Calculated maximum shift of a host atom and outward shift of the neighbours for 7 point defects in crystals that contain tellurium. Method SevenNet-0, program SevenNet.

| crystal | crystal structure | defect | max. shift of a host atom (Å) | mean outward shift of neighbours (Å) |
|---|---|---|---|---|
| HfTeS | – | S vacancy, sheet, cell of 35 atoms | 0.42 | 0.421 |
| Bi2Sb2Te5Se | Cm | Bi vacancy (next to 2 Se and 4 Te), cell of 29 atoms | 0.41 | 0.205 |
| GaGeTe | – | Te-on-Ge antisite, sheet, cell of 24 atoms | 0.32 | 0.258 |
| MgPb3Te2Se2 | R-3m | Pb-on-Se antisite, cell of 32 atoms | 0.22 | 0.129 |
| AlAgTeSe | I2_12_12_1 | Al-on-Te antisite, cell of 32 atoms | 0.18 | -0.083 |
| Pb6Te2Se3S | P3m1 | S vacancy, cell of 47 atoms | 0.11 | 0.082 |
| MgMnTe2 | P3m1 | Mn-on-Mg antisite (site 3 of 3), cell of 36 atoms | 0.06 | -0.046 |

Where the outward shift of the neighbours is larger, the maximum shift of a host atom is mostly larger too. The Te-on-Ge antisite in GaGeTe and the Bi vacancy in Bi2Sb2Te5Se go against the trend. Outward shift of the neighbours: 0.258 Å and 0.205 Å. Maximum shift of a host atom: 0.32 Å and 0.41 Å, so the maximum shift of a host atom of the Te-on-Ge antisite in GaGeTe is smaller. The S vacancy in HfTeS has the largest outward shift of the neighbours in the table, 0.421 Å. The Al-on-Te antisite in AlAgTeSe has the smallest, -0.083 Å.